Results for crystals that contain oxygen: maximum atomic spin moments

For 11 crystals that contain oxygen, I calculated the maximum atomic spin moments with SCAN as implemented in GPAW. The results are collected in the following table. Before these calculations, I relaxed all structures with PBEsol. The column with the mean atomic mass is determined by the formula of each crystal rather than by the calculations.

| crystal | structure | mean atomic mass (u) | max. spin moment of an atom (μB) |
|---|---|---|---|
| Ba2FeMoO6 | Fm-3m | 52.2 | 3.861 |
| BaMnO3 | P6_3mc | 48.1 | 2.678 |
| Sr2FeCuO6 | Fm-3m | 39.1 | 2.505 |
| Sr2FeCoO6 | Fm-3m | 38.6 | 3.038 |
| FeO | rock salt | 35.9 | 3.612 |
| MnGeO3 | R-3 | 35.1 | 4.397 |
| NbVO4 | Cmmm | 34.6 | 1.605 |
| TiNbO4 | I-4m2 | 34.1 | 0.415 |
| VO2 | P4_2/mnm | 27.6 | 1.080 |
| TiVO4 | Cmmm | 27.1 | 0.988 |
| LiCuO2 | R-3m | 25.6 | 0.999 |

The maximum atomic spin moment ranges from 0.415 μB for TiNbO4 to 4.397 μB for MnGeO3. Looking at the maximum atomic spin moments and mean atomic masses together, a larger maximum atomic spin moment is mostly accompanied by a higher mean atomic mass. This does not hold for MnGeO3 and BaMnO3. Although the maximum atomic spin moment of MnGeO3 is larger (4.397 μB compared with 2.678 μB), its mean atomic mass of 35.1 u is lower than the 48.1 u of BaMnO3. The comparison of FeO with Sr2FeCuO6 gives another exception. The maximum atomic spin moment of FeO, 3.612 μB, is larger than the 2.505 μB of Sr2FeCuO6, whereas the mean atomic mass of FeO, 35.9 u, is lower than the 39.1 u of Sr2FeCuO6. Averaged over the 4 crystals that contain iron, the maximum atomic spin moment is 3.254 μB. For the remaining crystals, the mean is 1.737 μB.